Tabulated band gap and effective hole mass of crystals of space group P-3m1

The table below lists the band gap and effective hole mass of 7 crystals of space group P-3m1, as calculated with r2SCAN in the unnamed plane-wave code. Structural relaxation was carried out in advance with rVV10, not with the method used for the values reported here. The mean atomic mass listed in the table is obtained from the formula and not from the calculations.

| crystal | band gap (eV) | mean atomic mass (u) | hole mass (mₑ) |
|---|---|---|---|
| Ga2Ge2O5 | 0.933 | 40.52 | 1.1 |
| In2Ge2O5 | 0.515 | 50.54 | 1.2 |
| ZrSn3Se8 | 0.573 | 89.93 | 0.5 |
| Hf3Se2S4 | 0.966 | 91.29 | 0.3 |
| Sc2Ge2Te5 | 0.796 | 97.02 | 0.4 |
| Y2Ge2Te5 | 1.030 | 106.79 | 0.9 |
| GeBi2Sb2Te7 | 0.485 | 135.61 | 0.1 |

Comparing band gap with effective hole mass across the table does not reveal a consistent trend. The band gap ranges from 0.485 eV for GeBi2Sb2Te7 to 1.030 eV for Y2Ge2Te5.